The table below lists the outward shift of the neighbours and defect formation energy of 7 point defects in crystals that contain niobium, all calculated with r2SCAN in the unnamed plane-wave code.

```json
[
  {"crystal": "TiNbSi4", "crystal structure": "Amm2", "defect": "Nb-on-Ti antisite, cell of 30 atoms", "mean outward shift of neighbours (Å)": 0.03, "defect formation energy (eV)": 0.555},
  {"crystal": "ZrHf3Nb4N8", "crystal structure": "P-6m2", "defect": "Hf-on-Nb antisite (site 2 of 2), cell of 32 atoms", "mean outward shift of neighbours (Å)": 0.02, "defect formation energy (eV)": -1.151},
  {"crystal": "NbAl10Mo", "crystal structure": "R-3", "defect": "Al-on-Mo antisite, cell of 48 atoms", "mean outward shift of neighbours (Å)": 0.05, "defect formation energy (eV)": 2.490},
  {"crystal": "TaNb2VC3", "crystal structure": "R3m", "defect": "Ta vacancy, cell of 27 atoms", "mean outward shift of neighbours (Å)": 0.06, "defect formation energy (eV)": 5.092},
  {"crystal": "NbS2", "crystal structure": "–", "defect": "Nb-on-S antisite, sheet, cell of 36 atoms", "mean outward shift of neighbours (Å)": 0.07, "defect formation energy (eV)": 6.309},
  {"crystal": "Zr2Hf2NbN5", "crystal structure": "R3m", "defect": "N vacancy (next to 3 Hf and 3 Nb), cell of 39 atoms", "mean outward shift of neighbours (Å)": -0.05, "defect formation energy (eV)": 2.377},
  {"crystal": "Ti3NbSi4", "crystal structure": "Pmmm", "defect": "Nb-on-Ti antisite (next to 8 Si and 4 Ti), cell of 32 atoms", "mean outward shift of neighbours (Å)": 0.03, "defect formation energy (eV)": 0.338}
]
```

The outward shift of the neighbours ranges from -0.05 Å for the N vacancy in Zr2Hf2NbN5 up to 0.07 Å for the Nb-on-S antisite in NbS2. A larger outward shift of the neighbours and a higher defect formation energy tend to go together in these crystals, even if not every crystal fits the pattern. Not every pair follows this pattern. Compare the Nb-on-Ti antisite in Ti3NbSi4 and the N vacancy in Zr2Hf2NbN5: the Nb-on-Ti antisite in Ti3NbSi4 has the larger outward shift of the neighbours, 0.03 Å to -0.05 Å, and still its defect formation energy, 0.338 eV, is lower than the 2.377 eV of the N vacancy in Zr2Hf2NbN5.